### Calculated maximum shift of a host atom and outward shift of the neighbours of point defects in crystals that contain aluminium

The table below gives the maximum shift of a host atom and outward shift of the neighbours for 14 point defects in crystals that contain aluminium, all of them calculated with PBE in VASP.

| crystal | crystal structure | defect | max. shift of a host atom (Å) | mean outward shift of neighbours (Å) |
|---|---|---|---|---|
| AlFe2B2 | Cmmm | Al-on-Fe antisite, cell of 25 atoms | 0.11 | 0.061 |
| SrCaAl2O6 | P4/mmm | O vacancy (site 1 of 2), cell of 29 atoms | 0.23 | 0.133 |
| TiTa2NbAl12 | Pmmm | Nb-on-Al antisite (site 1 of 6), cell of 32 atoms | 0.07 | 0.020 |
| Al5Ga2InN8 | P-42m | Ga-on-Al antisite (site 2 of 2), cell of 32 atoms | 0.05 | 0.054 |
| AlP | zinc blende | Al vacancy, cell of 53 atoms | 0.03 | -0.001 |
| AlCl3 | R-3c | Al-on-Cl antisite, cell of 32 atoms | 0.45 | 0.031 |
| Al5GaAsP5 | Pmm2 | P-on-Al antisite (next to 4 P), cell of 24 atoms | 0.05 | 0.034 |
| AlIn3N4 | Pm | N vacancy (site 1 of 4), cell of 31 atoms | 0.42 | 0.127 |
| AlGa4Sb5 | R3m | Al-on-Ga antisite (site 4 of 4), cell of 30 atoms | 0.01 | 0.004 |
| Al2SnPbO6 | R3 | Al vacancy (site 2 of 2), cell of 39 atoms | 0.37 | 0.232 |
| Al2GaAs2N | Imm2 | Ga vacancy, cell of 29 atoms | 0.95 | 0.443 |
| Sc2Al2InN5 | R3m | Sc-on-In antisite, cell of 40 atoms | 0.06 | -0.039 |
| LaAlSi | I4_1md | La-on-Al antisite, cell of 30 atoms | 0.27 | 0.181 |
| GaAlN2 | P3m1 | N vacancy (next to 1 Al and 3 Ga), cell of 35 atoms | 0.10 | -0.062 |

I find the largest maximum shift of a host atom for the Ga vacancy in Al2GaAs2N (0.95 Å) and the smallest maximum shift of a host atom for the Al-on-Ga antisite in AlGa4Sb5 (0.01 Å). As a rule, though not without exception, a crystal with a larger maximum shift of a host atom also has a larger outward shift of the neighbours here. The trend breaks down for the Al-on-Cl antisite in AlCl3 relative to the O vacancy in SrCaAl2O6. Its maximum shift of a host atom is larger, at 0.45 Å against 0.23 Å, but its outward shift of the neighbours is smaller, at 0.031 Å against 0.133 Å.